# Band gaps of crystals of space group P3m1: calculated values

Using VASP with HSE06, I calculated the band gaps of 8 crystals of space group P3m1, and these are the values. The crystal structures had been relaxed with PBE before these calculations. Unlike the other columns, the mean atomic mass follows directly from the formula.

| crystal | band gap (eV) | mean atomic mass (u) |
|---|---|---|
| Al2GaP3 | 2.3 | 36 |
| Al2GaAs3 | 1.8 | 58 |
| Al2GaSb3 | 1.1 | 81 |
| Al4B4As3P5 | 0.5 | 33 |
| AlSbAsP | 0.4 | 64 |
| SiGe15 | 0.4 | 70 |
| In2SbP | 0.0 | 96 |
| Al4Bi2SbP | 0.0 | 85 |

I see a steady fall in the band gap along Al2GaP3 2.3 eV, Al2GaAs3 1.8 eV, Al2GaSb3 1.1 eV, a series in which one element moves down its group. Broadly, the mean atomic mass falls as the band gap rises across the table, though not in every case. One exception is Al2GaAs3: its band gap is larger than that of Al4B4As3P5 (1.8 eV against 0.5 eV), yet its mean atomic mass is higher (58 u against 33 u). Al2GaSb3 likewise does not follow the tendency when compared with AlSbAsP. Its band gap is larger (1.1 eV versus 0.4 eV), but its mean atomic mass is higher (81 u versus 64 u).